Here 11 films with (100) faces that contain nitrogen are compared by their mean nearest-neighbour distance and surface energy, each value calculated with PBE as implemented in VASP.

| crystal | crystal structure | film | mean nearest-neighbour distance (Å) | surface energy (J/m²) |
|---|---|---|---|---|
| ScGaInN3(100) | P2_1/m | 5.6 Å | 2.023 | 2.126 |
| YAlGaN3(100) | P2_1 | 5.1 Å | 1.914 | 1.514 |
| GaInN2(100) | Pmn2_1 | 8.5 Å | 1.977 | 1.235 |
| TaNbN2(100) | Imm2 | 7.4 Å | 2.147 | 2.944 |
| TiMo3N2(100) | Imm2 | 4.2 Å | 2.085 | 1.964 |
| Zr5HfN6(100) | C2/m | 20.7 Å | 2.256 | 1.422 |
| Al3As2N(100) | I-4m2 | 7.5 Å | 2.165 | 0.580 |
| Ti3CN2(100) | P2_1/m | 15.7 Å | 2.055 | 2.917 |
| TaMoN(100) | P4/nmm | 7.7 Å | 2.117 | 3.123 |
| Ta2Nb3N5(100) | C2 | 20.7 Å | 2.188 | 3.016 |
| Hf5C2N3(100) | R-3m | 8.3 Å | 2.139 | 3.463 |

The mean nearest-neighbour distance ranges from 1.914 Å for YAlGaN3(100) up to 2.256 Å for Zr5HfN6(100). Within this table, surface energy and mean nearest-neighbour distance show no clear relation.